This covers 13 point defects in crystals that contain oxygen. For each one the table gives distance to the site's neighbours, gap between filled and empty levels and maximum atomic spin moment, calculated with r2SCAN+rVV10 in the unnamed plane-wave code.

```
crystal    crystal structure                      defect  mean distance to neighbours (Å)  gap between filled and empty levels (eV)  max. spin moment of an atom (μB)
MgO                rock salt  Cr-doped, cell of 54 atoms                             2.15                                     1.129                             3.312
CrIn2TeO8               Cmmm   N-doped, cell of 24 atoms                             1.63                                     0.566                             1.822
PbTiO3                  P4mm   C-doped, cell of 30 atoms                             2.04                                     0.788                             0.923
MoO3                    Pnma                      25% Mn                             1.73                                     0.142                             0.854
Y2Si2O7                 C2/m   V-doped, cell of 33 atoms                             1.78                                     0.814                             0.774
InGaZnO4                 R3m  Ag-doped, cell of 28 atoms                             2.20                                     0.604                             0.757
LiNbO3                   R3c  Si-doped, cell of 40 atoms                             1.81                                     0.081                             0.268
In2Si2O7                C2/m  Ge-doped, cell of 33 atoms                             2.11                                     0.362                             0.267
Zn2GaNO2              Cmc2_1  Pb-doped, cell of 36 atoms                             2.21                                     0.000                             0.190
Sc2O3                   C2/m  Pb-doped, cell of 30 atoms                             2.31                                     0.000                             0.184
YAlO3                   Pnma  Cd-doped, cell of 40 atoms                             2.13                                     0.088                             0.181
Li2O                    Pnma  Cd-doped, cell of 48 atoms                             2.34                                     0.431                             0.164
AlGa3O6                   R3  Zn-doped, cell of 40 atoms                             2.06                                     0.000                             0.126
```

There is a rough trend. A larger maximum atomic spin moment mostly comes with a larger gap between filled and empty levels. Cd-doped Li2O and Si-doped LiNbO3 are a counterexample. With 0.268 μB against 0.164 μB, Si-doped LiNbO3 has the larger maximum atomic spin moment. But its gap between filled and empty levels is smaller: 0.081 eV, against 0.431 eV for Cd-doped Li2O. Likewise for N-doped CrIn2TeO8 and V-doped Y2Si2O7. For N-doped CrIn2TeO8 the maximum atomic spin moment is 1.822 μB, for V-doped Y2Si2O7 it is 0.774 μB. So N-doped CrIn2TeO8 has the larger maximum atomic spin moment. But the gap between filled and empty levels of N-doped CrIn2TeO8 (0.566 eV) is smaller than that of V-doped Y2Si2O7 (0.814 eV).